Calculated elastic constant C12 and elastic constant C33 for crystals that contain carbon

For this exercise we calculated the elastic constant C12 and elastic constant C33 of 11 crystals that contain carbon with PBEsol, using the unnamed code, and collected the results in the table. Not all of these crystals need be possible to make. The calculations do not settle that question, and some entries exist only on paper.

```json
[
  {"crystal": "Nb6AlSiC4", "structure": "P-6m2", "C12 (GPa)": 143, "C33 (GPa)": 358.1},
  {"crystal": "TiTa2VC4", "structure": "P4/mmm", "C12 (GPa)": 122, "C33 (GPa)": 723.3},
  {"crystal": "TaVC2", "structure": "P-6m2", "C12 (GPa)": 188, "C33 (GPa)": 729.3},
  {"crystal": "TaWCN", "structure": "P3m1", "C12 (GPa)": 236, "C33 (GPa)": 895.4},
  {"crystal": "YTaC2", "structure": "R-3m", "C12 (GPa)": 105, "C33 (GPa)": 433.9},
  {"crystal": "Hf3TiC4", "structure": "P4/mmm", "C12 (GPa)": 149, "C33 (GPa)": 541.2},
  {"crystal": "ThB2C", "structure": "R-3m", "C12 (GPa)": 67, "C33 (GPa)": 346.3},
  {"crystal": "WSiC2", "structure": "P-4m2", "C12 (GPa)": 118, "C33 (GPa)": 359.5},
  {"crystal": "ZrTa2SiC4", "structure": "P3m1", "C12 (GPa)": 126, "C33 (GPa)": 249.9},
  {"crystal": "TiV3Al2C2", "structure": "P3m1", "C12 (GPa)": 81, "C33 (GPa)": 324.9},
  {"crystal": "Zr4P4C", "structure": "I4/mmm", "C12 (GPa)": 105, "C33 (GPa)": 99.9}
]
```

No crystal in the table exceeds TaWCN in elastic constant C12 (236 GPa), and none falls below ThB2C (67 GPa). Compare the elastic constant C12 with the elastic constant C33: where one is higher, the other is usually higher too. Compare ZrTa2SiC4 with YTaC2. Although ZrTa2SiC4 has the higher elastic constant C12 of the two (126 GPa against 105 GPa), its elastic constant C33 of 249.9 GPa is lower than the 433.9 GPa of YTaC2. One more exception: the elastic constant C12 is higher for Zr4P4C (105 GPa) than for ThB2C (67 GPa), but the elastic constant C33 of Zr4P4C, 99.9 GPa, is lower than the 346.3 GPa found for ThB2C. The 5 crystals that contain tantalum have a mean elastic constant C12 of 155 GPa, the others one of 110 GPa.